Calculated change in volume per atom and distance to the site's neighbours for point defects in crystals that contain magnesium

Here I have collected change in volume per atom and distance to the site's neighbours for 11 point defects in crystals that contain magnesium. All values were calculated with PET-OMAD-S+D3(BJ), using UPET 0.3.1.

```
crystal     crystal structure                                               defect  change in volume (%)  mean distance to neighbours (Å)
MgZnO2                   Pmma        25% Al, +2% biaxial strain in the (100) plane                 -0.26                             1.91
Mg5ZnO6                  C2/m                           In-doped, cell of 24 atoms                  4.73                             2.20
Mg2ZnCdO4                Amm2                           Bi-doped, cell of 32 atoms                 -0.16                             2.26
MgAl2O4                spinel                                             3.12% Se                  2.56                             2.37
MgZn5Te3S3               P3m1                           Se-doped, cell of 36 atoms                  0.71                             2.48
MgCdTeS                    Cm  11.1% Al, −0.5% biaxial strain in the (11-20) plane                 -0.40                             2.51
MgSnSeS                   R3m                           Al-doped, cell of 28 atoms                 -0.71                             2.52
MgCdHg2Se4               Pmm2                           As-doped, cell of 32 atoms                 -0.26                             2.53
MgGa2SnAs4              I-42m                           Cd-doped, cell of 40 atoms                  0.92                             2.59
SrMg2Bi2                P-3m1                                             16.7% Sn                 -0.28                             2.82
Mg2Ge            antifluorite                           Sb-doped, cell of 24 atoms                  2.31                             2.86
```

Across these crystals, the distance to the site's neighbours does not follow the change in volume per atom in any obvious way. Of all entries, Sb-doped Mg2Ge shows the largest distance to the site's neighbours (2.86 Å) and MgZnO2 with 25% Al the smallest (1.91 Å).